# Minimum direct gaps of crystals that contain aluminium

This table reports the minimum direct gaps of 16 crystals that contain aluminium, calculated with HSEsol using VASP. Before these calculations, the structures had been relaxed with r2SCAN. As for the mean atomic mass, it is fixed by the formula and does not depend on the calculations. Calculations of this kind do not show whether all of these crystals can be made, and some of them exist only on paper.

```
crystal              mean atomic mass (u)  minimum direct gap (eV)
AlGa3As3N (Pmm2)                    59.37                    0.585
VAlO4 (Cmmm)                        23.65                    1.474
Sc5Al3N8 (C2/m)                     26.11                    1.548
Al6PN5 (Cm)                         21.91                    1.641
Al2B3P5 (R3m)                       24.13                    2.125
Sc3AlInN5 (Cm)                      34.67                    2.612
Mg2TaAlO6 (Fm-3m)                   35.25                    3.042
LaAlO3 (P3m1)                       42.78                    3.071
YAl2N3 (C2/c)                       30.82                    3.163
Sc2Al3InCd3O12 (Cm)                 38.80                    3.361
YV2AlO8 (I-4)                       28.81                    3.533
Al3InN4 (Pm-3m)                     31.47                    4.520
MgZrAl2O6 (R32)                     26.55                    5.327
Mg3Sc2Al3InO12 (Cm)                 26.22                    5.377
Al2Si2O7 (Fd-3m)                    20.19                    6.019
AlN (rock salt)                     20.49                    7.338
```

With 7.338 eV, AlN shows the largest minimum direct gap in the table, while the smallest minimum direct gap, 0.585 eV, belongs to AlGa3As3N. Here the mean atomic mass and the minimum direct gap appear to be largely unrelated. Close agreement in mean atomic mass between Sc5Al3N8 (26.11 u) and MgZrAl2O6 (26.55 u) is not matched by their minimum direct gap, which is 1.548 eV and 5.327 eV.